### Table of band gap and mean nearest-neighbour distance, crystals of space group P1 that contain phosphorus

This table holds calculated band gap and mean nearest-neighbour distance for 19 crystals of space group P1 that contain phosphorus. The method was PBEsol, and the program was VASP. The mean atomic mass is not a calculated result. It follows from the formula.

| crystal | band gap (eV) | mean nearest-neighbour distance (Å) | mean atomic mass (u) |
|---|---|---|---|
| Ga2In4Sb3AsP2 | 0.000 | 2.520 | 91.7 |
| Ga4InAs2P3 | 0.973 | 2.394 | 63.6 |
| AlGa3InBP6 | 1.081 | 2.212 | 45.6 |
| In10SbAs6P3 | 0.000 | 2.597 | 90.6 |
| Al4B4Sb2As5P | 0.000 | 2.188 | 50.0 |
| Al4GaAs2P3 | 1.376 | 2.385 | 42.0 |
| Ga4In2As3P3 | 0.579 | 2.414 | 68.9 |
| Al6Ga4In2As3P9 | 1.241 | 2.385 | 48.9 |
| LiZnPTeSe3 | 1.084 | 2.333 | 66.8 |
| In2CdSnAs3P | 0.000 | 2.577 | 89.6 |
| B3PC6N2 | 1.594 | 1.587 | 13.6 |
| Al5Ga3In4As6P6 | 0.633 | 2.433 | 59.9 |
| In5SbAs3P | 0.000 | 2.615 | 95.2 |
| GaIn5As2P4 | 0.378 | 2.483 | 76.5 |
| Ga4SbAs2P | 0.279 | 2.431 | 72.7 |
| B4AsPN2 | 0.000 | 1.620 | 22.1 |
| Ga5InAs5P | 0.325 | 2.432 | 72.4 |
| Zn2Si2SbAsP2 | 0.727 | 2.335 | 55.7 |
| AlIn3P2O10 | 2.476 | 1.704 | 37.1 |

A larger mean nearest-neighbour distance usually goes with a higher mean atomic mass in this table. The trend fails for Al4GaAs2P3 against Al4B4Sb2As5P. Mean nearest-neighbour distance: 2.385 Å and 2.188 Å. Mean atomic mass: 42.0 u and 50.0 u. The mean atomic mass of Al4GaAs2P3 is lower despite the larger mean nearest-neighbour distance. Of all entries, In5SbAs3P shows the largest mean nearest-neighbour distance, 2.615 Å. At the other end is B3PC6N2, with 1.587 Å.